# A table of crystals that contain indium and their band gaps

This table collects 10 crystals that contain indium together with their band gaps. The values come from calculations with HSE06, run in VASP 6.6.1. Before these calculations, the crystal structures had been relaxed with a different method, PBEsol. Unlike the other columns, the mean atomic mass is not calculated from the crystal structure but from the formula alone.

| crystal | mean atomic mass (u) | band gap (eV) |
|---|---|---|
| LuAl2InO6 (Cm) | 44.0 | 4.928 |
| Zn2Al3InO8 (R-3m) | 32.5 | 4.551 |
| ScInO3 (P3m1) | 41.6 | 3.647 |
| YAlInN3 (C2/m) | 45.5 | 2.638 |
| Y5InN6 (P2/m) | 53.6 | 1.638 |
| Al3InSb4 (P-43m) | 85.4 | 1.625 |
| AlGaIn2Sb4 (I-4) | 101.7 | 0.965 |
| GaIn2As2P (I-4m2) | 80.0 | 0.964 |
| Al4GaIn5Sb10 (Pm) | 98.5 | 0.871 |
| InTe (I4/mcm) | 121.2 | 0.000 |

Of all the crystals in the table, LuAl2InO6 has the largest band gap, 4.928 eV, and InTe has the smallest, 0.000 eV. There is a tendency here: a larger band gap usually goes along with a lower mean atomic mass. LuAl2InO6 and Zn2Al3InO8 go against this. With 4.928 eV, LuAl2InO6 has the larger band gap (for Zn2Al3InO8 it is 4.551 eV), but the mean atomic mass of LuAl2InO6, 44.0 u, is higher than that of Zn2Al3InO8, 32.5 u. The crystals that contain oxygen, 3 in all, have a mean band gap of 4.375 eV, while the other crystals have a mean of 1.243 eV.